## Sheets that contain molybdenum: minimum direct gap and mean nearest-neighbour distance

This table holds 7 sheets that contain molybdenum. The minimum direct gap and mean nearest-neighbour distance shown for each were calculated with r2SCAN in the unnamed code.

\begin{tabular}{lrr}
\hline
crystal & minimum direct gap (eV) & mean nearest-neighbour distance (Å) \\
\hline
MoS2 & 1.76 & 2.41 \\
WMoSe4 & 1.56 & 2.54 \\
V2MoO8 & 2.10 & 1.71 \\
MoTe4Br & 1.33 & 2.76 \\
Mo4S3O5 & 1.85 & 2.11 \\
MoTeSe & 1.33 & 2.61 \\
WMoTe3S & 1.24 & 2.56 \\
\hline
\end{tabular}

Crystals with a larger minimum direct gap mostly have a smaller mean nearest-neighbour distance. Compare MoTe4Br with WMoTe3S: with minimum direct gap values of 1.33 eV and 1.24 eV, the minimum direct gap of MoTe4Br is larger. Its mean nearest-neighbour distance, however, is larger, at 2.76 Å against 2.56 Å. Averaged over the 3 crystals that contain tellurium, the minimum direct gap is 1.30 eV, against 1.82 eV for the rest.